A table of densities of states near the Fermi level for crystals of three elements

Here we summarize LDA calculations in SIESTA 5.4.2 of the densities of states near the Fermi level for 13 crystals of three elements. The structures used here come from an earlier relaxation with r2SCAN. The column with the mean atomic mass needs no calculation, since it follows from the formula.

```
crystal            DOS within 0.2 eV of the Fermi level (states/eV per atom)  mean atomic mass (u)
BaMn3O4 (Cmmm)                                                          0.47                  45.8
TiTaSi4 (F222)                                                          0.26                  56.9
PdPtSi2 (Pmn2_1)                                                        0.27                  89.4
Mg3SiO (Imma)                                                           0.09                  23.4
Ga4CoIr3 (Im-3m)                                                        0.54                 114.3
V5CN4 (R-3m)                                                            0.74                  32.3
Pd2Pt4Ge3 (Amm2)                                                        0.24                 134.6
SrPd2P2 (I4/mmm)                                                        0.37                  72.5
ZrVN2 (R-3m)                                                            0.50                  42.5
ZrNb2N3 (Immm)                                                          0.35                  53.2
CaNiO2 (P4/mmm)                                                         0.69                  32.7
Ti2RuSi2 (P4/mbm)                                                       0.63                  50.6
FeCo3Ni (R3m)                                                           1.24                  58.3
```

The density of states near the Fermi level spans from 0.09 states/eV per atom for Mg3SiO to 1.24 states/eV per atom for FeCo3Ni. Sorting the crystals by mean atomic mass does not put them in any recognizable order of density of states near the Fermi level.